Calculated density and volume per atom of elemental crystals

This table holds calculated density and volume per atom for 14 elemental crystals. I ran the calculations in VASP 6.6.1 at the PBEsol level.

```
crystal	structure	density (g/cm³)	volume per atom (Å³)
Rb	I4/mmm	1.6	86.50
K	fcc	0.9	71.32
Bi	I4/mcm	9.0	38.40
I	Pm-3m	5.5	38.40
Sn	diamond	5.6	34.96
Y	hcp	4.7	31.40
S	P3_121	2.1	24.85
Pt	diamond	14.1	22.93
Mg	P3_121	1.8	22.33
Hf	Pm-3n	13.9	21.35
Ge	R-3	5.8	20.66
Ga	P6/mmm	6.4	18.15
Au	P6/mmm	18.8	17.38
Ir	I4/mmm	22.6	14.10
```

In this table the largest volume per atom belongs to Rb, with 86.50 Å³, and the smallest volume per atom to Ir, with 14.10 Å³. Where the volume per atom is larger, the density tends to be lower. One deviation concerns Bi and Mg: with 38.40 Å³ against 22.33 Å³, Bi has the larger volume per atom, yet its density, 9.0 g/cm³, is higher than the 1.8 g/cm³ of Mg. The mean atomic mass explains the result. For Bi it is 209.0 u, for Mg only 24.3 u, and this outweighs the larger volume per atom of Bi, so Bi is the denser of the two. The same break occurs between Pt and Ge, too. In my data Pt has a volume per atom of 22.93 Å³ and Ge one of 20.66 Å³, so the volume per atom of Pt is larger. Even so, the density of Pt comes out at 14.1 g/cm³, which is higher than the 5.8 g/cm³ of Ge. Because the atoms of Pt weigh 195.1 u on average and those of Ge weigh 72.6 u, Pt ends up denser, even with more volume per atom.